The table lists 11 point defects in crystals that contain sulfur together with their change in volume per atom and substitution energy, calculated with r2SCAN+D3(BJ) in VASP 6.6.1.

\begin{tabular}{lrrrr}
\hline
crystal & crystal structure & defect & change in volume (\%) & substitution energy (eV) \\
\hline
TaWTeS3 & P3m1 & Sb-doped, cell of 24 atoms & 3.236 & 4.535 \\
WS2 & P6\_3/mmc & Li-doped, cell of 24 atoms & 0.850 & 4.007 \\
WMoS4 & R3m & Sb-doped, cell of 24 atoms & 2.822 & 2.638 \\
MoSeS & P-6m2 & Sb-doped, cell of 36 atoms & 0.773 & 2.168 \\
W2Mo2TeS7 & P3m1 & N-doped, cell of 36 atoms & -1.071 & 1.963 \\
Ga2SeS & R3m & As-doped, cell of 32 atoms & -0.324 & 1.892 \\
W2SeS3 & P3m1 & P-doped, cell of 24 atoms & -1.214 & 1.326 \\
Mo2TeSeS2 & P3m1 & Br-doped, cell of 24 atoms & 0.744 & 1.138 \\
ZrMoS4 & R3m & Ta-doped, cell of 24 atoms & -1.788 & 1.021 \\
Sb2S3 & C2/m & Pb-doped, cell of 30 atoms & -0.990 & 0.034 \\
TaSnSeS3 & Pm & Ga-doped, cell of 24 atoms & -1.788 & -0.333 \\
\hline
\end{tabular}

Crystals with a higher substitution energy tend to have a larger change in volume per atom as well. A counterexample is provided by N-doped W2Mo2TeS7 and Br-doped Mo2TeSeS2. The substitution energy is 1.963 eV for N-doped W2Mo2TeS7 and 1.138 eV for Br-doped Mo2TeSeS2, so that of N-doped W2Mo2TeS7 is higher. The change in volume per atom is -1.071 % for N-doped W2Mo2TeS7 and 0.744 % for Br-doped Mo2TeSeS2, so that of N-doped W2Mo2TeS7 is smaller.

Only neutral defects are treated, and the pure elements serve as the source and sink of the exchanged atoms.